**The volume per atom, minimum direct gap and density of crystals with the zinc-blende structure**

This table covers 13 crystals with the zinc-blende structure. Their volume per atom, minimum direct gap and density were obtained from calculations with MS2 in VASP 6.6.1. Unlike the other columns, the mean atomic mass derives from the formula rather than from the calculations.

```
crystal  volume per atom (Å³)  mean atomic mass (u)  minimum direct gap (eV)  density (g/cm³)
BeS                    14.209                    21                      6.3             2.40
AlP                    20.428                    29                      4.1             2.36
ScN                    14.667                    29                      2.6             3.34
GaP                    20.162                    50                      2.4             4.15
GaN                    11.149                    42                      1.9             6.24
ScAs                   28.561                    60                      1.8             3.48
CdS                    25.400                    72                      1.4             4.72
CdTe                   34.585                   120                      1.0             5.76
GaAs                   22.482                    72                      1.0             5.34
SnC                    16.006                    65                      0.7             6.78
TiC                    13.135                    30                      0.6             3.78
GaSb                   28.492                    96                      0.4             5.58
TiGe                   24.586                    60                      0.2             4.07
```

Crystals with a higher mean atomic mass generally have a larger volume per atom as well. One departure from the trend concerns GaAs and ScAs. The mean atomic mass is 72 u for GaAs and 60 u for ScAs, while the volume per atom is 22.482 Å³ and 28.561 Å³ respectively, so the volume per atom of GaAs is smaller.